The workflow computed minimum direct gaps for 16 crystals of two elements. It used r2SCAN+rVV10 as the method and VASP as the program. The results are collected in the following table. The calculations start from structures that had already been relaxed with rev-vdW-DF2. The mean atomic mass is fixed by the composition. The calculations play no part in it.

```
crystal,structure,mean atomic mass (u),minimum direct gap (eV)
BN,rock salt,12.4,6.459
BN,P-6m2,12.4,5.067
MoO3,P2_1/m,36.0,2.977
MoO3,Pnma,36.0,2.971
TlI,Cmcm,165.6,2.409
SnO,Pmn2_1,67.4,2.292
SnO,P4/nmm,67.4,2.245
AsS,C2/c,53.5,1.753
Sb2O3,Cmcm,58.3,1.750
WSe2,P6_3/mmc,113.9,1.637
Sb2O3,Pmmn,58.3,1.472
PbS,Cmcm,119.6,1.404
GeSe,wurtzite,75.8,1.282
WTe2,P6_3/mmc,146.3,1.089
WSe3,P4/mbm,105.2,0.695
GeTe,rock salt,100.1,0.202
```

- For BN (rock salt), the minimum direct gap is 6.459 eV. No other crystal in the table reaches this value. At the other end, GeTe has the smallest minimum direct gap, 0.202 eV.
- Sorting by minimum direct gap gives a rough picture of the mean atomic mass. Crystals with a larger minimum direct gap mostly have a lower mean atomic mass.
- TlI and Sb2O3 (Pmmn) are an example of an exception. Although the minimum direct gap of TlI is larger, at 2.409 eV against 1.472 eV, its mean atomic mass is higher, at 165.6 u against 58.3 u.
- Another exception is WSe2 compared with GeSe. WSe2 has the larger minimum direct gap, at 1.637 eV against 1.282 eV. Its mean atomic mass is nonetheless higher, at 113.9 u against 75.8 u.